Calculated defect formation energy, outward shift of the neighbours and maximum shift of a host atom of point defects in crystals that contain selenium

The table lists 11 point defects in crystals that contain selenium with their defect formation energy, outward shift of the neighbours and maximum shift of a host atom, all calculated with SevenNet-l3i5 in SevenNet 0.13.0.

```
crystal     crystal structure                                                                defect  defect formation energy (eV)  mean outward shift of neighbours (Å)  max. shift of a host atom (Å)
Be4CdSe2S3                R3m                      Se-on-S antisite (site 1 of 3), cell of 40 atoms                           0.4                                  0.07                            0.1
Hg2SeS                   P3m1                                    Se-on-S antisite, cell of 36 atoms                          -0.2                                  0.09                            0.1
ZnCd5Se4S2               P3m1                      Se-on-S antisite (site 2 of 2), cell of 36 atoms                           0.0                                  0.09                            0.1
Zn5Se2S3                  R3m                      S-on-Se antisite (site 1 of 2), cell of 30 atoms                          -0.2                                 -0.09                            0.1
Sb2Se3                      –              Sb-on-Se antisite (3-fold site), sheet, cell of 35 atoms                           1.4                                 -0.04                            0.2
Zn3Hg2Se5                Imm2                                   Zn-on-Hg antisite, cell of 30 atoms                          -1.0                                 -0.18                            0.2
CdHg2Se3                 P3m1                    Hg-on-Se antisite (next to 4 Hg), cell of 24 atoms                           1.1                                  0.17                            0.3
TaNb3Se8                 P2/m                            Se vacancy (site 2 of 4), cell of 23 atoms                           2.5                                  0.37                            0.4
RuTeSe                 Pmn2_1                                   Se-on-Ru antisite, cell of 24 atoms                           1.8                                  0.17                            0.5
Zn2SeS                   P3m1  Se vacancy, −3% biaxial strain in the (0001) plane, cell of 35 atoms                           2.7                                 -0.30                            0.7
Ta4GaSe8                F-43m                            Se vacancy (4-fold site), cell of 25 atoms                           2.6                                 -0.11                            0.9
```

Knowing the outward shift of the neighbours of a crystal in this set says little about its maximum shift of a host atom. The mean outward shift of the neighbours is -0.12 Å for the 4 crystals that contain zinc and 0.10 Å for those that do not. The largest outward shift of the neighbours in the set belongs to the Se vacancy in TaNb3Se8 at 0.37 Å, the smallest to the Se vacancy in Zn2SeS at -0.30 Å.

For these energies, the defects are taken as neutral and the atoms are exchanged with the pure elements.